# Band gaps of crystals that contain selenium

Below are band gaps for 18 crystals that contain selenium. They come from calculations with B3LYP, carried out in VASP. The crystal structures had been relaxed with PBEsol before these calculations. Unlike the other columns, the mean atomic mass is taken from the formula rather than calculated.

```
crystal              mean atomic mass (u)  band gap (eV)
Mg2CdTe2Se (P3m1)                   82.53           2.38
TiSe2O6 (P2_1/c)                    33.53           4.32
ZnSe (wurtzite)                     72.18           2.81
RuSe2 (Pnnm)                        86.34           1.78
PbSe (rock salt)                   143.09           1.33
CdPb3Se4 (R-3m)                    131.24           1.27
Zn2CdTe2Se (P3m1)                   96.22           1.42
OsSe2 (Pnnm)                       116.06           1.39
Cr2CdSe4 (spinel)                   76.04           1.63
Cd2HgTe2Se (I-4m2)                 126.60           1.04
Mg2Zn2Te3Se (Pm)                    80.14           2.13
Mg2Zn3Se2S3 (R3m)                   49.89           3.39
Zn2Hg2Te2SeS (P3m1)                112.27           0.91
Mg3Te2Se (I-4m2)                    67.85           3.51
ZnHgTeSe (R3m)                     118.14           0.37
Li2H2SeO5 (P2_1)                    17.49           6.39
MgGaSe2I (P2/m)                     75.77           1.56
Zn4PbSe5 (R3m)                      86.36           1.69
```

There is a tendency for the band gap to go down as the mean atomic mass goes up, with some exceptions. Mg2CdTe2Se and MgGaSe2I go against this tendency. Mg2CdTe2Se has the higher mean atomic mass (82.53 u against 75.77 u), yet its band gap is larger (2.38 eV against 1.56 eV). The same kind of departure appears for PbSe and Zn2Hg2Te2SeS. Here PbSe reaches a higher mean atomic mass, 143.09 u as opposed to 112.27 u, and still its band gap is larger, at 1.33 eV compared with 0.91 eV for Zn2Hg2Te2SeS. Of all entries, Li2H2SeO5 shows the largest band gap (6.39 eV) and ZnHgTeSe the smallest (0.37 eV). The calculations do not establish that each of these crystals can be made. Some of them are, for now, only on paper.